Results for crystals that contain caesium: density and volume per atom

Calculations with PET-OMAD-S in UPET 0.3.1 gave the density and volume per atom of 8 crystals that contain caesium. These values are collected in the table. The mean atomic mass comes from the formula alone. No calculation is needed for it.

| crystal | mean atomic mass (u) | density (g/cm³) | volume per atom (Å³) |
|---|---|---|---|
| CsMgF3 (cubic perovskite) | 42.8 | 4.895 | 14.53 |
| CsIn4Se3 (P4/mmm) | 103.6 | 5.201 | 33.09 |
| CsRb2Cl3 (P-3m1) | 68.4 | 3.674 | 30.90 |
| CsW2O6 (Fd-3m) | 66.3 | 7.151 | 15.39 |
| Cs2LiInI6 (P4/mmm) | 114.9 | 4.642 | 41.10 |
| Cs2PbF6 (Fm-3m) | 65.2 | 4.940 | 21.92 |
| CsTi2PC (P4mm) | 54.3 | 3.794 | 23.78 |
| Cs2TlAuI6 (P4/mmm) | 142.9 | 5.708 | 41.56 |

- In most pairs of crystals, the one with the larger volume per atom also has the higher mean atomic mass.
- CsTi2PC and CsW2O6 break the tendency. With 23.78 Å³, the volume per atom of CsTi2PC is larger than the 15.39 Å³ of CsW2O6. Its mean atomic mass, 54.3 u, is lower than the 66.3 u of CsW2O6.
- For Cs2TlAuI6, the volume per atom is 41.56 Å³. No other crystal here reaches that. At the other end stands CsMgF3, with 14.53 Å³.